**Computed electron affinity and ionisation energy for single layers that contain sulfur**

In the following table, 7 single layers that contain sulfur are compared by their electron affinity and ionisation energy, as calculated with PBEsol in Quantum ESPRESSO.

```
crystal   electron affinity (eV)  ionisation energy (eV)
Hf2TiS6                     5.59                   6.124
MoS3                        5.57                   6.096
Sn2Se3S                     5.37                   6.080
Zr3HfS12                    4.96                   5.930
ZrHfS6                      4.94                   5.900
HfS3                        4.91                   5.879
Cu2TeS4                     5.37                   5.392
```

At 5.59 eV, Hf2TiS6 has the largest electron affinity in the table, and HfS3, at 4.91 eV, has the smallest. Across the table, the ionisation energy is usually higher where the electron affinity is larger. Compared with ZrHfS6, Cu2TeS4 has a larger electron affinity (5.37 eV versus 4.94 eV) but a lower ionisation energy (5.392 eV versus 5.900 eV), contrary to the general pattern. For the 4 crystals that contain hafnium, the mean electron affinity comes to 5.10 eV, whereas the other crystals average 5.44 eV.